## Crystals that contain silver: density and volume per atom

The table lists the density and volume per atom of 10 crystals that contain silver, as calculated with vdW-DF-cx in SIESTA. Unlike the other values, the mean atomic mass follows from the chemical formula.

| crystal | structure | density (g/cm³) | volume per atom (Å³) | mean atomic mass (u) |
|---|---|---|---|---|
| AlAgNCl | R3m | 3.923 | 19.50 | 46.1 |
| LaAgO3 | cubic perovskite | 7.271 | 13.46 | 59.0 |
| Al3Cu3Ag2 | C2/m | 7.104 | 14.24 | 60.9 |
| AlAgSe2 | R3m | 4.760 | 25.54 | 73.2 |
| Li4AgI5 | I4/mmm | 4.818 | 26.54 | 77.0 |
| Ag2O | Pn-3m | 7.165 | 17.90 | 77.2 |
| Ag2BrCl | P4/mmm | 6.139 | 22.39 | 82.8 |
| AgBr | rock salt | 6.569 | 23.73 | 93.9 |
| Ag5Sn | R32 | 10.040 | 18.14 | 109.7 |
| Ag6AuPd | P4/mmm | 11.784 | 16.74 | 118.8 |

The largest volume per atom in the table is found for Li4AgI5 (26.54 Å³), the smallest for LaAgO3 (13.46 Å³). The volume per atom is mostly smaller where the density is higher. Against this trend, the volume per atom of Ag5Sn (18.14 Å³) is larger than that of Al3Cu3Ag2 (14.24 Å³), even though the density of Ag5Sn (10.040 g/cm³) is higher than that of Al3Cu3Ag2 (7.104 g/cm³). Ag5Sn is the denser of the two, although its volume per atom is larger. This is explained by its heavier atoms: the mean atomic mass is 109.7 u for Ag5Sn against 60.9 u for Al3Cu3Ag2. Since density is the mean atomic mass divided by the volume per atom, the heavier atoms outweigh the larger volume. Li4AgI5 and AlAgNCl also depart from the tendency. Although a higher density is found for Li4AgI5 (4.818 g/cm³ against 3.923 g/cm³), its volume per atom is larger, with 26.54 Å³ against 19.50 Å³ for AlAgNCl. The higher density of Li4AgI5 compared with AlAgNCl, despite the larger volume per atom of Li4AgI5, results from the greater mean atomic mass of Li4AgI5, 77.0 u against 46.1 u. Density being the mean atomic mass over the volume per atom, this difference in mass accounts for the result.